Distance to the site's neighbours and maximum gap near the Fermi level of lead-doped crystals

I calculated the distance to the site's neighbours and maximum gap near the Fermi level of 17 lead-doped crystals with r2SCAN. The program used was VASP. The results are collected in the table.

```json
[
  {"crystal": "AlGa3In4N8", "crystal structure": "P3m1", "defect": "Pb-doped, cell of 48 atoms", "mean distance to neighbours (Å)": 2.20, "max. gap near the Fermi level (eV)": 0.3},
  {"crystal": "Al2Ga3InN6", "crystal structure": "Pm", "defect": "Pb-doped, cell of 24 atoms", "mean distance to neighbours (Å)": 2.23, "max. gap near the Fermi level (eV)": 1.0},
  {"crystal": "InF3", "crystal structure": "R-3c", "defect": "Pb-doped, cell of 32 atoms", "mean distance to neighbours (Å)": 2.23, "max. gap near the Fermi level (eV)": 2.5},
  {"crystal": "Al2GaN3", "crystal structure": "Pmmm", "defect": "Pb-doped, cell of 48 atoms", "mean distance to neighbours (Å)": 2.27, "max. gap near the Fermi level (eV)": 1.8},
  {"crystal": "GaAgO2", "crystal structure": "R-3m", "defect": "Pb-doped, cell of 28 atoms", "mean distance to neighbours (Å)": 2.32, "max. gap near the Fermi level (eV)": 1.5},
  {"crystal": "YSc5N6", "crystal structure": "Pmmm", "defect": "Pb-doped, cell of 24 atoms", "mean distance to neighbours (Å)": 2.37, "max. gap near the Fermi level (eV)": 0.8},
  {"crystal": "Sc3InN4", "crystal structure": "P2/c", "defect": "Pb-doped, cell of 32 atoms", "mean distance to neighbours (Å)": 2.41, "max. gap near the Fermi level (eV)": 0.8},
  {"crystal": "Ag2CO3", "crystal structure": "P2_1/m", "defect": "Pb-doped, cell of 36 atoms", "mean distance to neighbours (Å)": 2.44, "max. gap near the Fermi level (eV)": 1.0},
  {"crystal": "BiVO4", "crystal structure": "I4_1/a", "defect": "Pb-doped, cell of 24 atoms", "mean distance to neighbours (Å)": 2.48, "max. gap near the Fermi level (eV)": 1.9},
  {"crystal": "LaAlO3", "crystal structure": "R-3c", "defect": "Pb-doped, cell of 40 atoms", "mean distance to neighbours (Å)": 2.70, "max. gap near the Fermi level (eV)": 4.2},
  {"crystal": "AlGa2InAs4", "crystal structure": "Pm", "defect": "Pb-doped, cell of 32 atoms", "mean distance to neighbours (Å)": 2.75, "max. gap near the Fermi level (eV)": 0.4},
  {"crystal": "Cs2AgBiCl6", "crystal structure": "Fm-3m", "defect": "Pb-doped, cell of 40 atoms", "mean distance to neighbours (Å)": 2.78, "max. gap near the Fermi level (eV)": 2.1},
  {"crystal": "Al4Sb3As", "crystal structure": "Amm2", "defect": "Pb-doped, cell of 32 atoms", "mean distance to neighbours (Å)": 2.89, "max. gap near the Fermi level (eV)": 0.6},
  {"crystal": "AlSb", "crystal structure": "wurtzite", "defect": "Pb-doped, cell of 36 atoms", "mean distance to neighbours (Å)": 2.95, "max. gap near the Fermi level (eV)": 0.3},
  {"crystal": "Sb4Te3Se3", "crystal structure": "–", "defect": "Pb-doped, sheet, cell of 20 atoms", "mean distance to neighbours (Å)": 3.06, "max. gap near the Fermi level (eV)": 0.7},
  {"crystal": "BiSb3Te5Se", "crystal structure": "–", "defect": "Pb-doped, sheet, cell of 20 atoms", "mean distance to neighbours (Å)": 3.19, "max. gap near the Fermi level (eV)": 0.9},
  {"crystal": "GeBiSbTe4", "crystal structure": "–", "defect": "Pb-doped, sheet, cell of 28 atoms", "mean distance to neighbours (Å)": 3.20, "max. gap near the Fermi level (eV)": 1.0}
]
```

I could not find a clear trend between the distance to the site's neighbours and the maximum gap near the Fermi level in this table. The 3 crystals that contain tellurium have a mean distance to the site's neighbours of 3.15 Å. The other crystals have a mean distance to the site's neighbours of 2.50 Å.